**Calculated minimum direct gap and formation energy of crystals of space group R3m**

We calculated the minimum direct gap and formation energy of 12 crystals of space group R3m. The method was PBE, and the program was ABINIT 10.8.3. Unlike the other columns, the mean atomic mass follows directly from the formula.

```
crystal	mean atomic mass (u)	minimum direct gap (eV)	formation energy (eV/atom)
LiGaS2	35.2	1.626	-0.861
NaAsSeS	52.2	1.571	-0.519
Al3InP4	40.0	1.882	-0.512
NaSbSeS	63.9	1.143	-0.642
Ga3InP4	56.0	0.872	-0.355
NaPSeS	41.2	1.166	-0.374
BaTiO3	46.6	3.089	-3.100
KNbO3	36.0	3.418	-2.516
Mg4CdSe5	60.4	1.633	-1.126
MgSnSeS	63.5	0.685	-0.819
NaBiSeS	85.8	1.480	-0.744
Al2SbAs	62.7	0.381	-0.294
```

Crystals with a higher formation energy mostly have a smaller minimum direct gap. There are exceptions. MgSnSeS and Al3InP4 are a counterexample. With -0.512 eV/atom against -0.819 eV/atom, Al3InP4 has the higher formation energy. But its minimum direct gap is larger: 1.882 eV, against 0.685 eV for MgSnSeS. Of all crystals here, KNbO3 has the largest minimum direct gap. Its value is 3.418 eV. The smallest minimum direct gap belongs to Al2SbAs, with 0.381 eV. Going down a group changes one element in NaPSeS 1.166 eV, NaAsSeS 1.571 eV, NaSbSeS 1.143 eV, NaBiSeS 1.480 eV. The minimum direct gap does not simply rise or fall.